Crystals that contain phosphorus, elastic constant C13 and band gap

This entry lists 7 crystals that contain phosphorus together with their elastic constant C13 and band gap, which I obtained from LDA calculations in VASP.

| crystal | structure | C13 (GPa) | band gap (eV) |
|---|---|---|---|
| TaP | I4_1md | 151.42 | 0.000 |
| WP | WC type | 192.51 | 0.000 |
| TaP | P-62m | 136.51 | 0.000 |
| GaBP2 | R3m | 53.00 | 0.282 |
| AlBP2 | R3m | 54.98 | 0.331 |
| BP | R-3m | 40.31 | 0.680 |
| Al2GaInP4 | P3m1 | 43.25 | 1.110 |

On the whole, the band gap is smaller where the elastic constant C13 is higher. An exception I find is AlBP2, whose elastic constant C13 (54.98 GPa) is higher than that of GaBP2 (53.00 GPa) while its band gap (0.331 eV) is larger than that of GaBP2 (0.282 eV).